Crystals that contain silicon: minimum direct gaps

For 19 crystals that contain silicon, minimum direct gaps were calculated with SCAN, using VASP. The table gives the results. The crystal structures were relaxed beforehand with PBE. The mean atomic mass is not a calculated result. It follows from the formula.

| crystal | structure | mean atomic mass (u) | minimum direct gap (eV) |
|---|---|---|---|
| SiGeO4 | P2_1/c | 27.5 | 3.27 |
| Si5GeN8 | Pm | 23.2 | 4.60 |
| HfSi2GeO8 | P2/m | 36.3 | 2.41 |
| SiCO4 | I-4 | 17.3 | 7.78 |
| Si4SN4O | Cm | 21.6 | 5.40 |
| Si2GeN4 | Pm | 26.4 | 4.13 |
| HfTi2Si3C6 | P31m | 35.9 | 1.39 |
| HfSiGeTe6 | P2 | 116.1 | 0.24 |
| ZrSi2O6 | C222 | 27.0 | 5.68 |
| Si6GeSn | R3m | 45.0 | 0.45 |
| Si2SnCO8 | C2 | 26.2 | 3.45 |
| MgSiO3 | C2/c | 20.1 | 5.24 |
| TiPtSi | half-Heusler | 90.3 | 2.06 |
| Si3Ge7 | R3m | 59.3 | 0.60 |
| SiO2 | Pna2_1 | 20.0 | 6.19 |
| SiGeN2O | Cm | 28.9 | 3.86 |
| SiC | P-6m2 | 20.0 | 3.11 |
| SiO2 | P3_121 | 20.0 | 6.52 |
| MgSiN2 | I-42d | 20.1 | 4.24 |

7.78 eV for SiCO4 is the largest minimum direct gap listed. The smallest is 0.24 eV, for HfSiGeTe6. Sorting by mean atomic mass brings out an inverse trend. A higher mean atomic mass generally means a smaller minimum direct gap. The tendency does not always hold. For ZrSi2O6, the mean atomic mass is higher than for SiC (27.0 u against 20.0 u), and still its minimum direct gap is larger (5.68 eV against 3.11 eV). Of the crystals listed, 3 contain hafnium. For them the minimum direct gap averages 1.35 eV. The remaining crystals average 4.16 eV.